## Elastic constant C13, Poisson's ratio, elastic constant C44 and maximum zone-centre phonon frequency without LO shift for a set of crystals of space group R3

This entry collects 12 crystals of space group R3. For each one, the elastic constant C13, Poisson's ratio, elastic constant C44 and maximum zone-centre phonon frequency without LO shift were calculated with PBEsol, and the runs were done in the unnamed code.

| crystal | C13 (GPa) | Poisson's ratio | C44 (GPa) | max. phonon at Γ, no LO shift (cm⁻¹) |
|---|---|---|---|---|
| Ir4SiGe3 | 199.0 | 0.375 | 71 | 300.3 |
| Mg6Se5S | 36.5 | 0.361 | 14 | 317.0 |
| Mg2HfGeSe6 | 41.1 | 0.349 | 21 | 242.8 |
| ZnIn2SnO6 | 101.4 | 0.339 | 49 | 609.2 |
| Co3IrSi4 | 172.3 | 0.311 | 106 | 432.5 |
| ScAlIn2O6 | 114.8 | 0.310 | 75 | 631.8 |
| Y3AlO6 | 95.4 | 0.301 | 74 | 640.9 |
| Sc2AlGaO6 | 128.7 | 0.300 | 90 | 664.1 |
| Ru4Si3Sn | 132.5 | 0.300 | 101 | 410.2 |
| LaAl2GaO6 | 101.5 | 0.293 | 73 | 723.3 |
| Al7As6P | 39.2 | 0.270 | 36 | 407.3 |
| Mg2HfSiO6 | 74.2 | 0.256 | 84 | 704.4 |

By and large, the Poisson's ratio and the maximum zone-centre phonon frequency without LO shift move in opposite directions here: where the Poisson's ratio is higher, the maximum zone-centre phonon frequency without LO shift is usually lower. ScAlIn2O6 runs against this trend. Its Poisson's ratio is higher than that of Al7As6P (0.310 against 0.270), yet its maximum zone-centre phonon frequency without LO shift is higher (631.8 cm⁻¹ against 407.3 cm⁻¹). The Poisson's ratio barely separates Y3AlO6 from Ru4Si3Sn, 0.301 against 0.300, while the maximum zone-centre phonon frequency without LO shift does: 640.9 cm⁻¹ for Y3AlO6 and 410.2 cm⁻¹ for Ru4Si3Sn.